The following table holds calculated maximum shift of a host atom, outward shift of the neighbours and defect formation energy for 11 point defects in crystals that contain silicon. We run all calculations with PET-MAD-S 1.6 in UPET.

```
crystal    crystal structure                                                             defect  max. shift of a host atom (Å)  mean outward shift of neighbours (Å)  defect formation energy (eV)
Si2Sn                   Imm2                                       Sn vacancy, cell of 29 atoms                            0.6                                 −0.41                           3.5
SiSn                    Imm2                         Si vacancy (site 1 of 3), cell of 29 atoms                            0.5                                 −0.27                           2.1
Si2Ge5C                 P3m1                  C-on-Si antisite (next to 4 Ge), cell of 32 atoms                            0.3                                 −0.25                           1.8
ThOsSi3                 I4mm                                       Os vacancy, cell of 24 atoms                            0.2                                 −0.15                           2.3
Si6GeSn                P-42m  Sn-on-Si antisite (next to 1 Ge, 2 Si and 1 Sn), cell of 32 atoms                            0.2                                  0.17                           0.4
Si5Ge7Sn2               Imm2                                Ge-on-Sn antisite, cell of 28 atoms                            0.2                                 −0.13                          −0.2
Pt2Si3              P6_3/mmc                  Pt-on-Si antisite (6-fold site), cell of 30 atoms                            0.1                                  0.13                           1.4
TiSi                    Pnma                                       Ti vacancy, cell of 31 atoms                            0.1                                 −0.09                           1.5
HfTiSi4                 F222                                Ti-on-Hf antisite, cell of 36 atoms                            0.1                                 −0.05                          −0.2
YIr2Si2               I4/mmm                                Si-on-Ir antisite, cell of 25 atoms                            0.1                                  0.06                           2.6
Si13Ge                    Cm                 Ge-on-Si antisite (site 1 of 13), cell of 42 atoms                            0.0                                  0.04                           0.0
```

- For outward shift of the neighbours, the values run between −0.41 Å for the Sn vacancy in Si2Sn and 0.17 Å for the Sn-on-Si antisite in Si6GeSn.
- As a rule, where the outward shift of the neighbours is larger, the maximum shift of a host atom is smaller.
- Compare the Sn-on-Si antisite in Si6GeSn with the Ti vacancy in TiSi: the Sn-on-Si antisite in Si6GeSn has the larger outward shift of the neighbours, 0.17 Å against −0.09 Å, while its maximum shift of a host atom of 0.2 Å is larger than the 0.1 Å of the Ti vacancy in TiSi.

The defects are neutral, and their energies refer to atoms exchanged with the pure elements.